**Net spin moment per atom and density of states near the Fermi level of films that contain boron**

VASP 6.6.1 calculations at the r2SCAN level gave the net spin moment per atom and density of states near the Fermi level of the 9 films that contain boron listed here. Crystal structures come from a prior relaxation with PBEsol.

| crystal | crystal structure | film | net moment per atom (μB) | DOS within 0.2 eV of the Fermi level (states/eV per atom) |
|---|---|---|---|---|
| Fe3NiB4(001) | – | 8 Å, Ni at the surface | 0.76 | 0.39 |
| FeB4(001) | Pnnm | 7.5 Å | 0.09 | 0.20 |
| Fe4B3(001) | C2/c | 11.1 Å | 1.16 | 0.49 |
| Fe2MoB4(001) | Immm | 18.8 Å | 0.37 | 0.38 |
| FeB(110) | I4_1/amd | 5.1 Å | 0.97 | 0.54 |
| AlFe2B2(100) | Cmmm | 7.2 Å | 0.68 | 0.49 |
| Mn2B(100) | I4/mcm | 10.0 Å | 1.33 | 0.77 |
| FeNiB2(010) | P2_1/m | 6.0 Å | 0.31 | 0.51 |
| FeNiB(110) | Fmmm | 7.1 Å | 0.89 | 0.65 |

Mn2B(100) has the highest density of states near the Fermi level in the table (0.77 states/eV per atom), and FeB4(001) has the lowest (0.20 states/eV per atom). Where the net spin moment per atom is larger, the density of states near the Fermi level is mostly higher as well. One exception: Fe3NiB4(001) has a larger net spin moment per atom than FeNiB2(010) (0.76 μB against 0.31 μB), while its density of states near the Fermi level is lower (0.39 states/eV per atom against 0.51 states/eV per atom).